**Mean nearest-neighbour distance and surface energy of films that contain magnesium**

Each row is one of 10 films that contain magnesium. The columns give mean nearest-neighbour distance and surface energy. Every value was calculated with MACE-MPA-0, using MACE 0.3.16.

```
crystal          crystal structure    film  mean nearest-neighbour distance (Å)  surface energy (J/m²)
MgSiN2(100)                 Pna2_1  13.2 Å                               1.8039                   2.03
MgGeO3(11-20)                  R-3   7.4 Å                               1.8972                   1.26
Mg4Zn3O7(100)                 C2/m   9.5 Å                               2.0490                   1.11
MgO(100)                  P4_2/mnm  11.1 Å                               1.9296                   0.96
CaMgS2(10-10)                 R-3m   6.7 Å                               2.5057                   0.87
Li2LuMg(110)               Heusler   7.5 Å                               2.9738                   0.73
MgZn2P2(11-20)               P-3m1   9.8 Å                               2.4752                   0.70
Mg5ZnO6(100)                  C2/m  19.0 Å                               2.1195                   0.70
MgHg2(100)                  I4/mmm   5.9 Å                               3.0213                   0.46
MgCd2Te3(11-20)               P3m1   4.7 Å                               2.7700                   0.19
```

For mean nearest-neighbour distance, MgHg2(100) leads with 3.0213 Å. MgSiN2(100) comes last with 1.8039 Å. Sorting by surface energy roughly reverses the order by mean nearest-neighbour distance. The crystals with a higher surface energy mostly show a smaller mean nearest-neighbour distance. Compare CaMgS2(10-10) with Mg5ZnO6(100). The surface energy of CaMgS2(10-10) is higher, at 0.87 J/m² against 0.70 J/m². The mean nearest-neighbour distance of CaMgS2(10-10) is larger, at 2.5057 Å against 2.1195 Å. This breaks the trend.